# Progress table: maximum atomic spin moment and maximum gap near the Fermi level of point defects in crystals that contain boron

So far I have finished 12 point defects in crystals that contain boron. The table shows their maximum atomic spin moment and maximum gap near the Fermi level, all calculated with r2SCAN in GPAW.

\begin{tabular}{lrrrr}
\hline
crystal & crystal structure & defect & max. spin moment of an atom (μB) & max. gap near the Fermi level (eV) \\
\hline
BP & wurtzite & B vacancy, cell of 35 atoms & 0.16 & 0.554 \\
Mg3BN3 & P6\_3/mmc & Ge-doped, cell of 42 atoms & 0.17 & 0.763 \\
RhBO3 & R-3c & Ru-doped, cell of 40 atoms & 0.80 & 0.766 \\
B6O & R-3m & 25\% N & 0.22 & 1.366 \\
AlBN2 & P3m1 & Ge-doped, cell of 36 atoms & 0.14 & 2.064 \\
BN & – & 6.25\% Si, sheet & 0.26 & 2.351 \\
Al5BN6 & R3 & Ge-doped, cell of 48 atoms & 0.19 & 2.942 \\
InBO3 & R-3c & In vacancy, cell of 39 atoms & 0.21 & 3.319 \\
BAsO4 & I-4 & B-on-As antisite, cell of 30 atoms & 0.30 & 3.936 \\
LaB3O6 & C2/c & Hf-doped, cell of 40 atoms & 0.66 & 4.570 \\
BaAlBO3F2 & P-62c & 25\% La & 0.43 & 6.962 \\
BPO4 & I-4 & 12.5\% Zn & 0.14 & 7.077 \\
\hline
\end{tabular}

BPO4 with 12.5% Zn comes out with the largest maximum gap near the Fermi level in the table, 7.077 eV, while the smallest maximum gap near the Fermi level, 0.554 eV, belongs to the B vacancy in BP. In this table, the maximum gap near the Fermi level and the maximum atomic spin moment show no clear connection. For the 7 entries that contain oxygen, I get a mean maximum gap near the Fermi level of 3.999 eV. The other crystals give a mean of 1.735 eV. Ge-doped Mg3BN3 and Ru-doped RhBO3 have nearly the same maximum gap near the Fermi level (0.763 eV and 0.766 eV), yet their maximum atomic spin moment differs clearly, at 0.17 μB against 0.80 μB.